The table below lists the transverse speed of sound, shear modulus and basal-plane Drude plasma energy of 16 crystals of space group P4/mmm, calculated with PBEsol in VASP 6.6.1.

```
crystal   transverse speed of sound (km/s)  shear modulus (GPa)  basal-plane Drude plasma energy (eV)
BaPd2Bi2                               1.6                 23.7                                 4.300
NiRuSi2                                3.3                 81.2                                 5.626
Ti3Ru2W                                3.1                 98.7                                 6.141
MgTaPt2                                2.5                 97.0                                 5.599
AuPdSn4                                1.0                  9.2                                 6.680
VWSi2Ge2                               4.2                153.9                                 3.773
AlMo3                                  3.0                 77.6                                 4.289
NiPt2Os                                2.6                134.9                                 6.859
CaPb                                   1.7                 19.9                                 7.237
HfTiCO                                 4.0                158.3                                 6.930
LiFePt2                                2.1                 61.8                                 5.877
NbAu3                                  1.7                 48.6                                 7.124
CaCuO2                                 3.8                 70.3                                 5.294
TaAlPt2                                2.0                 68.0                                 5.986
InCuPt2                                2.1                 70.6                                 4.491
RhIr                                   3.4                209.2                                 9.967
```

The basal-plane Drude plasma energy ranges from 3.773 eV for VWSi2Ge2 to 9.967 eV for RhIr. No clear trend links the basal-plane Drude plasma energy to the transverse speed of sound across this set. BaPd2Bi2 and AlMo3 have almost the same basal-plane Drude plasma energy (4.300 eV and 4.289 eV) but clearly different values of transverse speed of sound (1.6 km/s and 3.0 km/s).